Data on density and mean nearest-neighbour distance for crystals of space group Pm-3m

This table contains calculated density and mean nearest-neighbour distance for 11 crystals of space group Pm-3m. Method: r2SCAN. Program: VASP. The mean atomic mass is not a calculated result. It follows from the chemical formula.

```json
[
  {"crystal": "Nb15In", "density (g/cm³)": 8.6, "mean nearest-neighbour distance (Å)": 2.8327, "mean atomic mass (u)": 94.3},
  {"crystal": "Ce3HfO8", "density (g/cm³)": 7.9, "mean nearest-neighbour distance (Å)": 2.2595, "mean atomic mass (u)": 60.6},
  {"crystal": "ZnCd3Te4", "density (g/cm³)": 7.0, "mean nearest-neighbour distance (Å)": 3.0057, "mean atomic mass (u)": 114.1},
  {"crystal": "La4BiSb3", "density (g/cm³)": 6.6, "mean nearest-neighbour distance (Å)": 3.2916, "mean atomic mass (u)": 141.2},
  {"crystal": "Ga3InP4", "density (g/cm³)": 5.2, "mean nearest-neighbour distance (Å)": 2.6139, "mean atomic mass (u)": 56.0},
  {"crystal": "Ba3CaF8", "density (g/cm³)": 4.6, "mean nearest-neighbour distance (Å)": 2.5058, "mean atomic mass (u)": 50.3},
  {"crystal": "Sc3AlN4", "density (g/cm³)": 4.2, "mean nearest-neighbour distance (Å)": 2.2106, "mean atomic mass (u)": 27.2},
  {"crystal": "Ca3CdF8", "density (g/cm³)": 4.0, "mean nearest-neighbour distance (Å)": 2.3538, "mean atomic mass (u)": 32.1},
  {"crystal": "SrCa3Se4", "density (g/cm³)": 4.0, "mean nearest-neighbour distance (Å)": 3.0192, "mean atomic mass (u)": 65.5},
  {"crystal": "Sr4SeS3", "density (g/cm³)": 3.8, "mean nearest-neighbour distance (Å)": 3.0536, "mean atomic mass (u)": 65.7},
  {"crystal": "BaCa3O", "density (g/cm³)": 3.0, "mean nearest-neighbour distance (Å)": 2.8977, "mean atomic mass (u)": 54.7}
]
```

The mean nearest-neighbour distance is largest for La4BiSb3 (3.2916 Å) and smallest for Sc3AlN4 (2.2106 Å). Where the mean atomic mass is higher, the mean nearest-neighbour distance is mostly larger as well. The tendency does not hold in every case. Compare Nb15In and SrCa3Se4: the former has the higher mean atomic mass (94.3 u against 65.5 u), but its mean nearest-neighbour distance is smaller (2.8327 Å against 3.0192 Å).